## Change in volume per atom, substitution energy and distance to the site's neighbours for a set of lead-doped crystals

In this exercise we work with 6 lead-doped crystals, whose change in volume per atom, substitution energy and distance to the site's neighbours were computed at the MACE-MPA-0+D3(BJ) level in MACE 0.3.16.

| crystal | crystal structure | defect | change in volume (%) | substitution energy (eV) | mean distance to neighbours (Å) |
|---|---|---|---|---|---|
| AlGa2In3P6 | Cm | Pb-doped, cell of 36 atoms | 2.2 | 1.607 | 2.701 |
| Sb4Te5Se | R-3m | Pb-doped, cell of 30 atoms | 0.8 | −0.338 | 3.099 |
| GaIn3S4 | P3m1 | Pb-doped, cell of 32 atoms | 0.6 | 1.254 | 2.686 |
| GaIn3Se3S | P3m1 | Pb-doped, +3% biaxial strain in the (0001) plane, cell of 32 atoms | 0.1 | 0.935 | 2.791 |
| MgZnAl4O8 | F-43m | Pb-doped, cell of 28 atoms | 5.9 | 7.714 | 2.216 |
| InSb | wurtzite | Pb-doped, cell of 36 atoms | 0.8 | 0.731 | 2.939 |

Substitution energy and distance to the site's neighbours tend to move in opposite directions here, a higher substitution energy mostly coming with a smaller distance to the site's neighbours. Compare Pb-doped AlGa2In3P6 with Pb-doped GaIn3S4. With 1.607 eV against 1.254 eV, Pb-doped AlGa2In3P6 has the higher substitution energy, and still its distance to the site's neighbours is larger: 2.701 Å against 2.686 Å. Defect energies are given for neutral defects, with atoms exchanged with the pure elements.